# Crystals of space group P4/mmm: density of states near the Fermi level, mean nearest-neighbour distance, Fermi velocity and density

We consider here 7 crystals of space group P4/mmm, whose density of states near the Fermi level, mean nearest-neighbour distance, Fermi velocity and density were computed with PBE in VASP and are listed in the table that follows. The densities given here are likely to be slightly low, since PBE usually yields volumes a little larger than measured.

| crystal | DOS within 0.2 eV of the Fermi level (states/eV per atom) | mean nearest-neighbour distance (Å) | mean Fermi velocity (×10⁵ m/s) | density (g/cm³) |
|---|---|---|---|---|
| CdSnSe2 | 0.196 | 2.9454 | 7.01 | 6.31 |
| ScTa | 1.288 | 2.9003 | 3.22 | 9.26 |
| InCu | 0.355 | 2.8759 | 11.16 | 8.30 |
| TaGa | 0.429 | 2.8452 | 6.15 | 12.47 |
| CdHgS2 | 0.265 | 2.7681 | 4.83 | 7.36 |
| ZnHgS2 | 0.272 | 2.6603 | 6.25 | 7.07 |
| NbCo2Cu | 0.672 | 2.5493 | 1.75 | 8.90 |

The density and the density of states near the Fermi level broadly rise together: where the one is higher, the other is usually higher as well. Compare TaGa with ScTa: the density is higher for TaGa (12.47 g/cm³, against 9.26 g/cm³), whereas the density of states near the Fermi level is lower (0.429 states/eV per atom, against 1.288 states/eV per atom). The density of states near the Fermi level is highest for ScTa, with 1.288 states/eV per atom, and lowest for CdSnSe2, with 0.196 states/eV per atom.